Calculated maximum atomic spin moments of crystals of four elements

We calculated the maximum atomic spin moments for 13 crystals of four elements with LDA (VWN) in FLEUR MaX-R8.1. The results are given in the table. The calculations started from structures that had been relaxed with PBEsol. We obtained the mean atomic mass from the formula of each crystal, not from the calculations.

| crystal | structure | max. spin moment of an atom (μB) | mean atomic mass (u) |
|---|---|---|---|
| TiAl2GaO6 | R3 | 0.755 | 27 |
| Ce2YScO6 | P3m1 | 0.864 | 51 |
| FeCo2Ni4Pd | P-4m2 | 2.609 | 64 |
| FeCoNiPd | Pmmm | 2.808 | 70 |
| Mn5Co3NiPt | P4mm | 3.187 | 71 |
| Fe5Co3NiPt | Amm2 | 2.521 | 71 |
| CeMnAsO | P4/nmm | 1.678 | 71 |
| MnFe2Ni5Pd4 | Pmm2 | 3.587 | 74 |
| Sr2FeMoSe6 | Fm-3m | 2.732 | 80 |
| MnGaSe2I | P2/m | 3.862 | 82 |
| CoCuAgSn | F-43m | 0.000 | 87 |
| TaCoNiRu | Pmmm | 0.486 | 100 |
| MnNi2Pd2Pt3 | Cmmm | 3.275 | 121 |

We found no clear connection between mean atomic mass and maximum atomic spin moment among these crystals. The maximum atomic spin moment was largest for MnGaSe2I and smallest for CoCuAgSn, with values of 3.862 μB and 0.000 μB. For the 5 entries that contain manganese, the mean maximum atomic spin moment came to 3.118 μB, whereas the other entries gave 1.597 μB.